The table below lists the volume per atom, band gap on the k-point mesh and formation energy of 8 crystals of space group P-1, calculated with PBE+U in VASP. A gap below 0.1 eV counts as zero.

```
crystal      volume per atom (Å³)  gap on the k-point mesh (eV)  formation energy (eV/atom)
RbVI2O8                     17.63                           2.8                      −1.483
Na6CrNi5O12                 10.33                           0.2                      −1.504
Co3As4O14                   12.67                           0.8                      −1.513
V3Cu2BiO8                   12.09                           0.6                      −1.831
Na4CrO4                     14.19                           1.9                      −1.914
K2Co3Ge5O14                 13.95                           1.3                      −1.946
RbCr8O16                    11.93                           0.0                      −2.095
La2MgCrO6                   12.12                           1.1                      −3.234
```

As a tendency, a crystal with a larger volume per atom also has a larger band gap on the k-point mesh. One exception is Co3As4O14, whose volume per atom of 12.67 Å³ is larger than the 12.12 Å³ of La2MgCrO6, whilst its band gap on the k-point mesh, 0.8 eV, is smaller than 1.1 eV. The largest volume per atom in the table belongs to RbVI2O8 and the smallest volume per atom to Na6CrNi5O12.